Volume per atom, formation energy and density for a set of crystals that contain tin

This section collects volume per atom, formation energy and density for 15 crystals that contain tin. The values are results of PBE+D3(BJ) calculations carried out with VASP. The mean atomic mass listed in the table is not a calculated result. It follows directly from the chemical formula.

| crystal | structure | volume per atom (Å³) | formation energy (eV/atom) | mean atomic mass (u) | density (g/cm³) |
|---|---|---|---|---|---|
| PtSn3Te8 | C2/m | 28.49 | -0.21 | 131.0 | 7.6 |
| ZrSn4S10 | P-3m1 | 22.36 | -0.76 | 59.1 | 4.4 |
| VSn4SeS9 | P3m1 | 21.68 | -0.55 | 59.6 | 4.6 |
| Zr2Sn2Se7S | Cm | 24.89 | -0.83 | 83.7 | 5.6 |
| KInSn | half-Heusler | 32.95 | -0.09 | 90.9 | 4.6 |
| CdGe2SnTe2 | R3m | 30.11 | 0.00 | 105.3 | 5.8 |
| TiSnS4 | Cm | 20.67 | -0.88 | 49.1 | 3.9 |
| Ge2Sn2TeSe3S4 | P3m1 | 22.72 | -0.26 | 73.0 | 5.3 |
| Pt2SnSe6 | R-3 | 21.55 | -0.39 | 109.2 | 8.4 |
| TiSn3Se8 | P-3m1 | 24.42 | -0.53 | 86.3 | 5.9 |
| TaSn3Se8 | P2/m | 25.05 | -0.44 | 97.4 | 6.5 |
| CdSnO2 | Imma | 17.05 | -1.05 | 65.8 | 6.4 |
| Pt2SnS6 | P-3m1 | 19.15 | -0.48 | 77.9 | 6.8 |
| Sn2TeSe2S | P-3m1 | 25.75 | -0.17 | 92.5 | 6.0 |
| BaHg2SnO5 | P3m1 | 14.96 | -0.95 | 81.9 | 9.1 |

Of all entries, CdSnO2 shows the lowest formation energy, -1.05 eV/atom, and CdGe2SnTe2 the highest, 0.00 eV/atom. The formation energy and the volume per atom tend to rise together: a higher formation energy usually comes with a larger volume per atom.

An exception is found in Pt2SnSe6 and Zr2Sn2Se7S. The formation energy is -0.39 eV/atom for Pt2SnSe6 and -0.83 eV/atom for Zr2Sn2Se7S, so Pt2SnSe6 has the higher formation energy, while its volume per atom, 21.55 Å³, is smaller than that of Zr2Sn2Se7S, 24.89 Å³. The mean formation energy is -0.63 eV/atom for the crystals outside the group of 4 that contain tellurium, and -0.16 eV/atom within that group.